### Calculated linear thermal expansion coefficient at 300 K, bulk modulus and Grüneisen parameter of crystals of space group Pm-3m

The table lists linear thermal expansion coefficient at 300 K, bulk modulus and Grüneisen parameter for 9 crystals of space group Pm-3m. All values were calculated with PET-OMAD-S in UPET 0.3.1.

```
crystal   linear thermal expansion at 300 K (×10⁻⁶/K)  bulk modulus (GPa)  Grüneisen parameter at 300 K
Ti3AlN4                                          2.82                 283                          0.74
Y3TlC                                            7.81                  78                          1.10
Y4BiAs3                                          7.83                  74                          1.10
Ba4Se3S                                         14.87                  40                          1.50
Ba4TeS3                                         15.76                  41                          1.64
Ca4Se3S                                         16.27                  52                          1.58
Mg8Ge3Sn                                        18.04                  47                          1.48
Mg3PbSe4                                        23.98                  54                          2.22
Na4HF3                                          40.07                  38                          1.69
```

Sorted by linear thermal expansion coefficient at 300 K, the crystals show a mostly falling bulk modulus. A crystal with a larger linear thermal expansion coefficient at 300 K usually has a lower bulk modulus. Mg3PbSe4 and Ba4Se3S break the trend. The linear thermal expansion coefficient at 300 K is larger for Mg3PbSe4 (23.98 ×10⁻⁶/K) than for Ba4Se3S (14.87 ×10⁻⁶/K). The bulk modulus is higher for Mg3PbSe4 (54 GPa) than for Ba4Se3S (40 GPa). Ti3AlN4 has the highest bulk modulus in the table, 283 GPa. The lowest bulk modulus belongs to Na4HF3, with 38 GPa.